Below you'll find the density of states near the Fermi level and maximum atomic spin moment of 10 point defects in crystals that contain cobalt. Everything was calculated in Quantum ESPRESSO 7.5 at the LDA level. For the structures, we started from ones relaxed with PBEsol.

```
crystal       crystal structure                                         defect  DOS within 0.4 eV of the Fermi level (states/eV per atom)  max. spin moment of an atom (μB)
Ti3Co3SiGe2               P-62m                                       16.7% Ru                                                      0.772                              0.01
Al2CoAg                  P4/mmm  25% Ni, −3% biaxial strain in the (001) plane                                                      0.443                              0.02
Al5Co2NiCu2                P4mm                                         20% Si                                                      0.408                              0.37
Co4SiGe                  Pmc2_1                                       12.5% Fe                                                      1.081                              0.97
Co5Ru2Si2Ge2               P3m1                                         20% Al                                                      0.878                              1.11
Co2AuSn                   P-6m2                                         25% Pd                                                      1.163                              1.23
CoNiPd                     P3m1                                         25% Ag                                                      1.181                              1.86
AlCo                      P-3m1                                       16.7% Sn                                                      0.892                              1.88
CoNi3PdPt3                P-4m2                                       16.7% Cu                                                      1.281                              1.92
MnCoSn2                 Heusler                                         25% Pb                                                      1.069                              2.86
```

The range of density of states near the Fermi level runs from 0.408 states/eV per atom for Al5Co2NiCu2 with 20% Si up to 1.281 states/eV per atom for CoNi3PdPt3 with 16.7% Cu. Roughly speaking, crystals with a larger maximum atomic spin moment tend to have a higher density of states near the Fermi level too. MnCoSn2 with 25% Pb and CoNiPd with 25% Ag don't follow the trend. The maximum atomic spin moment of MnCoSn2 with 25% Pb is 2.86 μB, that of CoNiPd with 25% Ag 1.86 μB, yet MnCoSn2 with 25% Pb has the lower density of states near the Fermi level: 1.069 states/eV per atom against 1.181 states/eV per atom. Of the crystals listed, 3 contain aluminium. Their density of states near the Fermi level averages 0.581 states/eV per atom, against 1.061 states/eV per atom for the remaining ones.